For a first look at crystals that contain titanium, the table shows the formation energy and effective electron mass of 11 of them, as calculated with PBE in CP2K 2026.2. The mean atomic mass only depends on which atoms are in the formula, so it is not part of the calculated results.

| crystal | structure | formation energy (eV/atom) | mean atomic mass (u) | electron mass (mₑ) |
|---|---|---|---|---|
| TiGeAs2O | P2_1 | -0.6934 | 57 | 1.0 |
| HfTiGe2O6 | P4/mmm | -2.0901 | 47 | 0.3 |
| ZrTiSn2O6 | P4mm | -2.3344 | 47 | 0.3 |
| Zr2HfTiPb4O12 | Amm2 | -2.4310 | 71 | 0.3 |
| La3Ti2N3O4 | I-4m2 | -2.4809 | 52 | 0.4 |
| Ca2TiSnO6 | I4/m | -2.5824 | 34 | 0.6 |
| Ba3Ti2PbO9 | Amm2 | -2.5918 | 57 | 0.5 |
| TiSiO4 | P4_122 | -2.7968 | 23 | 2.3 |
| ZrHfTi2O8 | P2/m | -3.0832 | 41 | 1.0 |
| ZrTiO4 | P2_1/m | -3.1723 | 34 | 1.3 |
| HfTiO4 | P2_1/m | -3.2646 | 48 | 1.4 |

Crystals with a higher formation energy mostly have a smaller effective electron mass. The trend is not followed by TiGeAs2O and La3Ti2N3O4. The formation energy of TiGeAs2O is higher (-0.6934 eV/atom, against -2.4809 eV/atom for La3Ti2N3O4), while the effective electron mass of TiGeAs2O, at 1.0 mₑ, is larger than the 0.4 mₑ of La3Ti2N3O4.